We calculated the volume per atom, formation energy and density of 13 crystals that contain hafnium with PBE, using GPAW. The results are listed below. The mean atomic mass was obtained from the formula and is not an output of the runs.

| crystal | volume per atom (Å³) | formation energy (eV/atom) | mean atomic mass (u) | density (g/cm³) |
|---|---|---|---|---|
| Zr2HfMoO8 (P-4m2) | 10.990 | −2.94 | 48.74 | 7.364 |
| HfNbSi (Pnma) | 17.786 | −0.73 | 99.83 | 9.320 |
| HfTa6NbSi8 (Amm2) | 16.310 | −0.30 | 98.86 | 10.065 |
| HfPtSi (Pnma) | 16.321 | −1.08 | 133.89 | 13.622 |
| HfPdSi (Pnma) | 16.332 | −0.94 | 104.33 | 10.608 |
| Sr2HfSnO6 (P4/m) | 13.882 | −2.76 | 56.84 | 6.799 |
| HfNbCo2Si2 (Pmc2_1) | 13.971 | −0.79 | 74.24 | 8.824 |
| HfCo3B2 (P6/mmm) | 10.287 | −0.58 | 62.82 | 10.140 |
| Hf2Nb (P-3m1) | 21.369 | 0.15 | 149.96 | 11.653 |
| Hf2N (rutile) | 15.613 | −1.20 | 123.66 | 13.152 |
| Zr3HfSe8 (I-42m) | 24.327 | −1.08 | 90.33 | 6.166 |
| HfTa2VSi4 (Pmm2) | 15.927 | −0.30 | 87.96 | 9.170 |
| ZrHf2TiN4 (Pmm2) | 11.393 | −1.68 | 69.01 | 10.058 |

Compared pair by pair, the crystal whose mean atomic mass is higher usually has the higher density too. Zr3HfSe8 and HfCo3B2 go against this tendency. Zr3HfSe8 has the higher mean atomic mass (90.33 u against 62.82 u), yet its density is lower: 6.166 g/cm³ against 10.140 g/cm³. Density is mean atomic mass over volume per atom. The atoms of Zr3HfSe8 are heavier than those of HfCo3B2, but the volume per atom of 24.327 Å³ against 10.287 Å³ is larger by more, so Zr3HfSe8 is less dense. Of all entries, HfPtSi has the highest density (13.622 g/cm³) and Zr3HfSe8 the lowest density (6.166 g/cm³). Averaged over the 3 crystals that contain zirconium, the density is 7.863 g/cm³. For the rest it is 10.335 g/cm³.